Computed minimum direct gaps, crystals of space group P3m1 that contain sulfur

Scope: 14 crystals of space group P3m1 that contain sulfur. Quantities: minimum direct gaps. Method: r2SCAN+D3(BJ), run in GPAW. The crystal structures were relaxed beforehand with a different method, PBE+D3(BJ). No calculation is needed for the mean atomic mass, which follows from the formula.

| crystal | mean atomic mass (u) | minimum direct gap (eV) |
|---|---|---|
| Al2SeS | 41 | 2.8 |
| Al8Se5S3 | 44 | 2.7 |
| Al4SeS3 | 35 | 2.7 |
| Al4Se3S | 47 | 2.7 |
| Al8Se7S | 50 | 2.7 |
| Al4Te2SeS | 59 | 1.7 |
| Ga2SeS | 63 | 1.6 |
| Sn2SeS3 | 69 | 1.4 |
| Ga3InSe3S | 74 | 1.1 |
| GeSeS | 61 | 1.1 |
| Ga4In4Se5S3 | 77 | 1.0 |
| In2SeS | 85 | 0.9 |
| In8Se7S | 94 | 0.7 |
| GaIn5Se5S | 89 | 0.6 |

- Of all entries, Al2SeS has the largest minimum direct gap (2.8 eV). The smallest belongs to GaIn5Se5S (0.6 eV).
- Sorting by minimum direct gap shows a tendency: a larger minimum direct gap is usually paired with a lower mean atomic mass.
- One exception is Sn2SeS3 against GeSeS: Sn2SeS3 has the larger minimum direct gap (1.4 eV against 1.1 eV), yet its mean atomic mass is higher (69 u against 61 u).